**Computed maximum zone-centre phonon frequency without LO shift, density and minimum direct gap, crystals that contain aluminium**

The maximum zone-centre phonon frequency without LO shift, density and minimum direct gap shown here were calculated for 11 crystals that contain aluminium with the unnamed code at the r2SCAN level.

```
crystal              max. phonon at Γ, no LO shift (cm⁻¹)  density (g/cm³)  minimum direct gap (eV)
Al2Ga2SiO8 (C2/m)                                     931             4.43                      4.5
AlN (R3m)                                             873             3.26                      4.9
Al2O3 (R3m)                                           864             3.75                      5.1
AlBPN (P3m1)                                          833             2.99                      1.7
Sc8Al2GaInN12 (P-1)                                   720             4.90                      1.2
GaAlN2 (P4/mmm)                                       671             5.86                      2.9
Al2S3 (I4_1md)                                        542             2.07                      3.7
Al3Ga2P5 (I-4m2)                                      483             3.05                      2.0
Al2Os (I4/mmm)                                        472             9.79                      1.5
AlIn3As2P2 (R3m)                                      428             4.72                      0.9
Al2Ga2SbP3 (Amm2)                                     416             3.78                      0.6
```

The maximum zone-centre phonon frequency without LO shift ranges from 416 cm⁻¹ for Al2Ga2SbP3 to 931 cm⁻¹ for Al2Ga2SiO8. For most crystals, the higher the maximum zone-centre phonon frequency without LO shift, the larger the minimum direct gap.

Compare AlBPN and Al2S3. With 833 cm⁻¹, the maximum zone-centre phonon frequency without LO shift of AlBPN is higher than the 542 cm⁻¹ of Al2S3, yet its minimum direct gap, 1.7 eV, is smaller than 3.7 eV. The mean maximum zone-centre phonon frequency without LO shift is 540 cm⁻¹ among the 4 crystals that contain phosphorus and 725 cm⁻¹ among the others.